### Calculated band gap, ionisation energy, mean nearest-neighbour distance and energy above the bulk of single layers

For 12 single layers, the band gap, ionisation energy, mean nearest-neighbour distance and energy above the bulk were calculated with rVV10 using the unnamed plane-wave code, and the results are collected in the following table.

```
crystal      band gap (eV)  ionisation energy (eV)  mean nearest-neighbour distance (Å)  energy above the bulk (J/m²)
SnSb2Te4              0.63                   5.104                               3.1083                         0.429
BiSb5Te6Se3           0.65                   5.258                               3.0332                         0.410
GePbI2Br2             2.00                   6.438                               2.9886                         0.254
SnTe                  0.80                   4.356                               2.9645                         0.484
Sn3TeSe8              0.37                   5.817                               2.7828                         0.357
Sc2Ge2Se5             1.03                   6.077                               2.7551                         0.347
Sb2Se3                0.76                   5.408                               2.7507                         0.495
InSe                  1.31                   6.077                               2.6959                         0.312
ZnI2                  2.48                   6.026                               2.6622                         0.271
BiBrO                 2.31                   7.432                               2.6512                         0.372
SnO                   2.52                   5.554                               2.1630                         0.385
MgMn2O8               1.77                   8.468                               1.6516                         0.326
```

Of all the entries, SnSb2Te4 reaches the largest mean nearest-neighbour distance and MgMn2O8 the smallest mean nearest-neighbour distance, at 3.1083 Å and 1.6516 Å respectively. Where the band gap is larger, the mean nearest-neighbour distance is mostly smaller. Compared with Sb2Se3, GePbI2Br2 has the larger band gap (2.00 eV against 0.76 eV). Even so, its mean nearest-neighbour distance is larger: 2.9886 Å against 2.7507 Å.